Using LDA in Quantum ESPRESSO, band gaps were calculated for 7 crystals of three elements, and the table gives the results. The crystal structures were relaxed beforehand with another method, HSE06+D3. Mean atomic masses are taken from the formula and are not results of the calculations.

| crystal | structure | mean atomic mass (u) | band gap (eV) |
|---|---|---|---|
| ZrCu2Cl6 | R-3 | 48 | 1.6 |
| Cu2GeCl6 | R-3 | 46 | 0.6 |
| Zr2SeS3 | P-3m1 | 60 | 0.6 |
| Cu2SnCl6 | R-3 | 51 | 0.8 |
| H3CF | P2_1/c | 7 | 6.5 |
| ZrSeS | P2/m | 67 | 0.3 |
| As2Te2Se | R-3m | 97 | 0.3 |

On average, the band gap is 0.4 eV for the 3 crystals that contain selenium and 2.4 eV for the others. On the whole, the crystals with a higher mean atomic mass are those with a smaller band gap, with some exceptions. Cu2SnCl6 runs against this: its mean atomic mass is higher than that of Cu2GeCl6 (51 u against 46 u), yet its band gap, 0.8 eV, is larger than the 0.6 eV of Cu2GeCl6.